## Calculated elastic constant C13 and lattice parameter a for crystals of space group P4/nmm that contain tellurium

The table lists the elastic constant C13 and lattice parameter a of 6 crystals of space group P4/nmm that contain tellurium, calculated with PET-OMat-S in UPET.

| crystal | C13 (GPa) | a (Å) |
|---|---|---|
| ThAsTe | 50.10 | 4.3090 |
| ThInTe | 44.08 | 4.3563 |
| ThSbTe | 39.87 | 4.4519 |
| ThBiTe | 36.69 | 4.5357 |
| SmBiTe | 22.26 | 4.4435 |
| KNaTe | 11.83 | 5.0792 |

A larger lattice parameter a usually goes with a lower elastic constant C13 in this set. One exception is ThSbTe compared with SmBiTe. Its lattice parameter a is larger (4.4519 Å against 4.4435 Å), while its elastic constant C13 is higher (39.87 GPa against 22.26 GPa). The lattice parameter a ranges from 4.3090 Å for ThAsTe up to 5.0792 Å for KNaTe. Replacing one element by the next in its group raises the lattice parameter a each time: ThAsTe 4.3090 Å, ThSbTe 4.4519 Å, ThBiTe 4.5357 Å.